Below are 6 crystals that contain rubidium with their mean nearest-neighbour distance, density of states near the Fermi level and band gap, calculated with RPBE using SIESTA. As a rule, RPBE underestimates band gaps relative to measurement. These calculations do not show whether all of these crystals can be made. Some of them exist only on paper.

```
crystal     structure  mean nearest-neighbour distance (Å)  DOS within 0.2 eV of the Fermi level (states/eV per atom)  band gap (eV)
Rb5Ag3           P3m1                               3.5512                                                       0.40            0.0
Rb5Au3           P3m1                               3.4809                                                       0.38            0.0
Rb4CuBiBr3      P-6m2                               3.3949                                                       0.34            0.0
Rb4CuSbBr3      P-6m2                               3.3573                                                       0.33            0.0
Rb4CuAsBr3      P-6m2                               3.2453                                                       0.29            0.0
Rb4CuPBr3       P-6m2                               3.1928                                                       0.26            0.0
```

There are no exceptions. The crystals stand in the same order by density of states near the Fermi level as by mean nearest-neighbour distance. Rb5Ag3 has the largest mean nearest-neighbour distance in the table, at 3.5512 Å. Rb4CuPBr3 has the smallest mean nearest-neighbour distance, at 3.1928 Å. Along Rb4CuPBr3 3.1928 Å, Rb4CuAsBr3 3.2453 Å, Rb4CuSbBr3 3.3573 Å, Rb4CuBiBr3 3.3949 Å, where only one element changes down its group, the mean nearest-neighbour distance climbs step by step.